This table contains 13 sheets that contain selenium together with their ionisation energy and electron affinity. None of the values were taken from elsewhere, since I calculated all of them with LDA in PySCF. The atomic positions and cell shapes come from a relaxation that I had done before with PBE+D3(BJ).

```
crystal,form,ionisation energy (eV),electron affinity (eV)
WSeS,2 layers,4.5,3.387
Sb4Te3Se3,2 layers,4.7,4.412
WTeSe,2 layers,4.8,3.758
Bi2Sb2Te5Se,3 layers,5.1,4.797
MoTeSe,single layer,5.2,3.979
Bi2Te2Se,"parallel, Te over Se",5.3,4.803
BiSbSe3,3 layers,5.5,5.253
InSe,3 layers,5.7,5.114
HfSeS,3 layers,5.9,5.462
In2SeS,2 layers,5.9,4.938
GeSn2Se6,2 layers,6.1,5.838
GeSn3Se8,2 layers,6.1,5.926
Sn2SeS3,single layer,6.6,5.549
```

Crystals with a higher ionisation energy mostly have a larger electron affinity as well, though this is a tendency and not a strict rule. An example that breaks the pattern is In2SeS compared with BiSbSe3. Its ionisation energy (5.9 eV) is higher than that of BiSbSe3 (5.5 eV), and still its electron affinity (4.938 eV) is smaller than the 5.253 eV of BiSbSe3. The ionisation energy ranges from 4.5 eV for WSeS to 6.6 eV for Sn2SeS3. I split the table into the 3 crystals that contain tin and the rest. The first group has a mean ionisation energy of 6.3 eV, the second one of 5.3 eV.